This table covers 14 films with (11-20) faces. The minimum direct gap, ionisation energy and electron affinity shown for each were computed with optB88-vdW, and the runs were done in CP2K 2026.2. We took the structures as relaxed with r2SCAN and did not relax them again.

| crystal | crystal structure | film | minimum direct gap (eV) | ionisation energy (eV) | electron affinity (eV) |
|---|---|---|---|---|---|
| GaCuO2(11-20) | R-3m | 4.5 Å | 0.538 | 4.96 | 4.42 |
| ZnHgSeS(11-20) | P3m1 | 6.1 Å | 1.603 | 6.07 | 4.47 |
| InBP2(11-20) | R3m | 3.6 Å | 1.272 | 5.54 | 4.29 |
| NaSbO3(11-20) | R-3 | 8.0 Å | 1.940 | 7.16 | 5.22 |
| Sr2Au2AsP(11-20) | P-6m2 | 4.4 Å | 0.725 | 3.85 | 3.21 |
| CdSnAs2(11-20) | R-3m | 4.0 Å | 1.450 | 5.33 | 4.07 |
| BaAgAs(11-20) | P6_3/mmc | 9.0 Å | 0.349 | 3.50 | 3.15 |
| Al2GaAsP2(11-20) | P3m1 | 7.8 Å | 1.574 | 5.69 | 4.31 |
| Pb2TeS(11-20) | R-3m | 8.7 Å | 1.286 | 4.72 | 3.57 |
| Sc3AlN4(11-20) | R-3m | 7.7 Å | 0.297 | 3.68 | 3.38 |
| GaInAs2(11-20) | R3m | 4.2 Å | 1.712 | 5.31 | 3.78 |
| SnPb4Te5(11-20) | R-3m | 9.1 Å | 0.909 | 4.77 | 3.95 |
| Al4PN3(11-20) | P3m1 | 8.2 Å | 1.123 | 4.72 | 3.60 |
| ZnCd4Te5(11-20) | R3m | 9.1 Å | 1.548 | 5.40 | 3.85 |

The electron affinity is largest for NaSbO3(11-20), with 5.22 eV, and smallest for BaAgAs(11-20), with 3.15 eV. As a rule, the electron affinity is larger where the ionisation energy is higher, with some exceptions. The trend does not hold for ZnCd4Te5(11-20) and GaCuO2(11-20). With 5.40 eV against 4.96 eV, ZnCd4Te5(11-20) has the higher ionisation energy, and still its electron affinity, at 3.85 eV, is smaller than that of GaCuO2(11-20), at 4.42 eV.